Here we have 11 crystals of space group Amm2 that contain oxygen. For each one the table gives the band gap and mean nearest-neighbour distance. These are calculated values, from PBE runs in GPAW.

| crystal | band gap (eV) | mean nearest-neighbour distance (Å) |
|---|---|---|
| MgV2SnO8 | 0.8 | 1.861 |
| WGeO5 | 0.0 | 1.871 |
| MgTa2SnO8 | 2.2 | 1.931 |
| TiFeBi2O6 | 0.1 | 1.938 |
| NaNbO3 | 2.3 | 2.001 |
| Zr3TiO8 | 2.8 | 2.004 |
| BaCaTi2O6 | 2.3 | 2.028 |
| ScPb2BiO6 | 0.0 | 2.143 |
| SrHfO3 | 3.8 | 2.202 |
| Ba3ZrNbSnO9 | 0.0 | 2.240 |
| ZrHfS3O | 0.0 | 2.328 |

Look at the band gap and mean nearest-neighbour distance columns side by side. No clear trend appears in this set.